Here are 7 films with (11-20) faces with their electron affinity and band gap. Every value was computed with PBE+D4, and the runs were done in CP2K. Before these calculations, all structures had been relaxed with LDA.

```
crystal          crystal structure                    film  electron affinity (eV)  band gap (eV)
InN(11-20)                wurtzite                   5.3 Å                   4.758           0.41
AlGaBiAs(11-20)                R3m                  10.5 Å                   4.117           0.31
Ga2SbP(11-20)                    –   8 Å, P at the surface                   3.865           1.36
Al2AsP(11-20)                 P3m1                   3.9 Å                   3.775           2.12
GaSb(11-20)                      –  8 Å, Sb at the surface                   3.728           0.96
Ga2SbAs(11-20)                   –  8 Å, As at the surface                   3.643           1.24
Na2BrCl(11-20)                R-3m                  11.9 Å                   1.993           4.06
```

Sorting the table by band gap shows that the electron affinity mostly goes the other way, so a larger band gap tends to go with a smaller electron affinity. Compare Ga2SbP(11-20) with GaSb(11-20): the band gap is larger for Ga2SbP(11-20) (1.36 eV against 0.96 eV), while the electron affinity is larger (3.865 eV against 3.728 eV). Among these crystals, InN(11-20) has the largest electron affinity, at 4.758 eV, while Na2BrCl(11-20) has the smallest electron affinity, at 1.993 eV.